## Table of phonon-limited resistivity at 300 K, volume per atom and electron mean free path at 300 K for crystals of two elements

For 9 crystals of two elements, the table gives the phonon-limited resistivity at 300 K, volume per atom and electron mean free path at 300 K as we calculate them with r2SCAN, using the unnamed code.

```json
[
  {"crystal": "NaAg2", "structure": "cubic Laves", "resistivity from phonons at 300 K (μΩ cm)": 6.0, "volume per atom (Å³)": 20.7, "electron mean free path at 300 K (nm)": 23.58},
  {"crystal": "Ti2Ag", "structure": "I4/mmm", "resistivity from phonons at 300 K (μΩ cm)": 22.4, "volume per atom (Å³)": 17.1, "electron mean free path at 300 K (nm)": 7.44},
  {"crystal": "Al2Ru", "structure": "P4/mmm", "resistivity from phonons at 300 K (μΩ cm)": 8.0, "volume per atom (Å³)": 16.7, "electron mean free path at 300 K (nm)": 14.06},
  {"crystal": "TiGe2", "structure": "P6_222", "resistivity from phonons at 300 K (μΩ cm)": 19.7, "volume per atom (Å³)": 15.8, "electron mean free path at 300 K (nm)": 7.11},
  {"crystal": "TaRe2", "structure": "CdI2 type", "resistivity from phonons at 300 K (μΩ cm)": 14.5, "volume per atom (Å³)": 15.7, "electron mean free path at 300 K (nm)": 4.72},
  {"crystal": "V5Sn", "structure": "Cmmm", "resistivity from phonons at 300 K (μΩ cm)": 76.2, "volume per atom (Å³)": 14.4, "electron mean free path at 300 K (nm)": 2.28},
  {"crystal": "Ta2C", "structure": "Pnnm", "resistivity from phonons at 300 K (μΩ cm)": 21.0, "volume per atom (Å³)": 13.8, "electron mean free path at 300 K (nm)": 12.32},
  {"crystal": "V3Ru", "structure": "Cmcm", "resistivity from phonons at 300 K (μΩ cm)": 10.6, "volume per atom (Å³)": 13.2, "electron mean free path at 300 K (nm)": 11.51},
  {"crystal": "Ni2W", "structure": "Cmcm", "resistivity from phonons at 300 K (μΩ cm)": 18.1, "volume per atom (Å³)": 12.1, "electron mean free path at 300 K (nm)": 10.54}
]
```

We find no clear link between electron mean free path at 300 K and volume per atom here. NaAg2 has the largest volume per atom in the table, 20.7 Å³, and Ni2W has the smallest volume per atom, 12.1 Å³.